Calculated band gaps of crystals that contain sulfur

The band gaps shown below were computed for 20 crystals that contain sulfur using LDA (VWN) in FLEUR MaX-R8.1. All calculations start from crystal structures that were first relaxed with PBEsol. Note that the mean atomic mass is determined by the composition, not by the calculations.

```
crystal	structure	mean atomic mass (u)	band gap (eV)
CdHg2S3	I-4m2	102	0.00
Co2NiS4	spinel	44	0.00
Hg2SeS	P-4m2	128	0.00
MnS	NiAs type	43	0.00
CdHgTeS	P3m1	118	0.00
Cd5TeS4	R-3m	82	0.00
Cr2NiS4	spinel	42	0.00
Pb3TeSeS	I4mm	143	0.28
CdPb3Se2S2	R3m	120	0.38
MgPbSeS	R3m	86	0.66
ZnCdSeS	Pmm2	72	0.77
ZrHfS4	P2_1/m	66	0.79
Zn2SeS	Cm	60	1.44
NbCu3S4	P-43m	51	1.63
KAuS	Cmcm	89	1.83
K4SeS	R-3m	45	1.99
Mg3CdSe2S2	Cmm2	51	1.99
BaS	rock salt	85	1.99
Lu2S3	R-3c	89	2.20
Li6SeS2	I4/mmm	21	2.95
```

There is no evident connection here between the band gap and the mean atomic mass. Averaged over the 3 crystals that contain mercury, the band gap is 0.00 eV, while the remaining crystals average 1.11 eV. These results do not establish that each crystal can actually be made. Some of the structures considered exist only on paper.